### Crystals that contain lithium: maximum atomic spin moments

The numbers in this table are calculated, not measured: maximum atomic spin moments for 15 crystals that contain lithium, from r2SCAN runs in VASP 6.6.1. Structures come from an earlier relaxation with PBE+U. The column for mean atomic mass is just taken from the formula, no calculation involved.

<table>
<tr><th>crystal</th><th>structure</th><th>max. spin moment of an atom (μB)</th><th>mean atomic mass (u)</th></tr>
<tr><td>LiVW2O9</td><td>P-3m1</td><td>0.00</td><td>43.8</td></tr>
<tr><td>LiLuMn3O8</td><td>P3m1</td><td>2.90</td><td>36.5</td></tr>
<tr><td>Li2Hf2MnF14</td><td>C2/m</td><td>3.12</td><td>36.4</td></tr>
<tr><td>LiV5Cu6O12</td><td>C2</td><td>1.94</td><td>34.8</td></tr>
<tr><td>LiCoGe2O6</td><td>C2/c</td><td>3.07</td><td>30.7</td></tr>
<tr><td>Li2FeGe2O6</td><td>Fdd2</td><td>3.59</td><td>28.3</td></tr>
<tr><td>LiV3CuO7</td><td>P2_1/m</td><td>1.48</td><td>27.9</td></tr>
<tr><td>Li4Co3RuO8</td><td>R-3m</td><td>2.87</td><td>27.1</td></tr>
<tr><td>Li4Ti3Mn5O16</td><td>Cm</td><td>4.26</td><td>25.1</td></tr>
<tr><td>Li4V3Co3O12</td><td>F222</td><td>2.53</td><td>25.0</td></tr>
<tr><td>Li5MnCo4O10</td><td>C2/m</td><td>3.66</td><td>24.3</td></tr>
<tr><td>LiCoSi2O6</td><td>Cc</td><td>3.03</td><td>21.8</td></tr>
<tr><td>Li4TiV3O10</td><td>P-4m2</td><td>1.03</td><td>21.6</td></tr>
<tr><td>Li2VF5</td><td>C2/c</td><td>1.87</td><td>20.0</td></tr>
<tr><td>Li3MnO3</td><td>P4_2/mnm</td><td>3.65</td><td>17.7</td></tr>
</table>

- Of all crystals in the table, Li4Ti3Mn5O16 has the largest maximum atomic spin moment (4.26 μB) and LiVW2O9 the smallest maximum atomic spin moment (0.00 μB).
- We see no clear connection between mean atomic mass and maximum atomic spin moment for these crystals.
- On average, the maximum atomic spin moment is 1.48 μB for the 6 crystals that contain vanadium and 3.35 μB for the others.

Whether all of these crystals can be made is not something these calculations tell us, and some of them exist only on paper.